We used SIESTA 5.4.2 with revPBE to calculate the density, volume per atom and density of states near the Fermi level of 9 crystals of space group C2/m. The table shows the values. Unlike the other columns, the mean atomic mass comes from the formula, not from the calculations.

| crystal | density (g/cm³) | volume per atom (Å³) | DOS within 0.2 eV of the Fermi level (states/eV per atom) | mean atomic mass (u) |
|---|---|---|---|---|
| Ti5C2N3 | 5.09 | 9.967 | 0.4 | 30.5 |
| Al3Ga | 3.70 | 16.907 | 0.4 | 37.7 |
| V2NiS4 | 4.46 | 15.347 | 0.8 | 41.3 |
| Co2NiS4 | 4.93 | 14.668 | 0.7 | 43.5 |
| FeNi3 | 8.46 | 11.383 | 1.2 | 58.0 |
| Y2AlSi2Sn | 4.87 | 21.582 | 0.4 | 63.3 |
| FeNiW4B4 | 14.09 | 10.523 | 0.4 | 89.3 |
| Zn5Te4Se | 6.47 | 23.499 | 0.3 | 91.6 |
| Hf4ZnSn | 11.64 | 21.358 | 0.5 | 149.7 |

The density and the mean atomic mass tend to rise together. Ti5C2N3 and V2NiS4 go against this tendency. The density of Ti5C2N3 is higher (5.09 g/cm³ against 4.46 g/cm³), yet its mean atomic mass is lower (30.5 u against 41.3 u). V2NiS4 is less dense than Ti5C2N3 despite its heavier atoms, because each atom takes up more room, at 15.347 Å³ against 9.967 Å³.